**Values of maximum atomic spin moment and density of states near the Fermi level in crystals of three elements**

The table lists the maximum atomic spin moment and density of states near the Fermi level of 9 crystals of three elements, calculated with PBE in VASP 6.6.1. Before these calculations, the structures had been relaxed using PBEsol. The mean atomic mass is not a calculated result but follows directly from the chemical formula.

| crystal | structure | max. spin moment of an atom (μB) | mean atomic mass (u) | DOS within 0.2 eV of the Fermi level (states/eV per atom) |
|---|---|---|---|---|
| CrIr3Si4 | R3 | 0.40 | 92.6 | 0.648 |
| Ni8CN | P4/mmm | 0.62 | 49.6 | 1.464 |
| In2Co3Te2 | R-3m | 0.76 | 94.5 | 0.866 |
| CsTiBr3 | P6_3/mmc | 0.89 | 84.1 | 0.551 |
| Al2Co3Cu3 | R-3m | 1.24 | 52.7 | 0.779 |
| Co2Ni3Pt3 | Pmmm | 1.83 | 109.9 | 1.352 |
| BiFeO3 | cubic perovskite | 2.40 | 62.6 | 0.545 |
| Ga2FeTe4 | P-42m | 3.03 | 100.8 | 0.386 |
| Ga2FeS4 | P-42m | 3.17 | 46.2 | 0.223 |

The maximum atomic spin moment ranges from 0.40 μB for CrIr3Si4 to 3.17 μB for Ga2FeS4. A higher density of states near the Fermi level tends to go with a smaller maximum atomic spin moment, although not in every case.

Co2Ni3Pt3 has a higher density of states near the Fermi level than CrIr3Si4 (1.352 states/eV per atom against 0.648 states/eV per atom), yet its maximum atomic spin moment is larger, at 1.83 μB against 0.40 μB. CsTiBr3 and BiFeO3 have nearly the same density of states near the Fermi level (0.551 states/eV per atom and 0.545 states/eV per atom) but clearly different values of the maximum atomic spin moment, at 0.89 μB and 2.40 μB.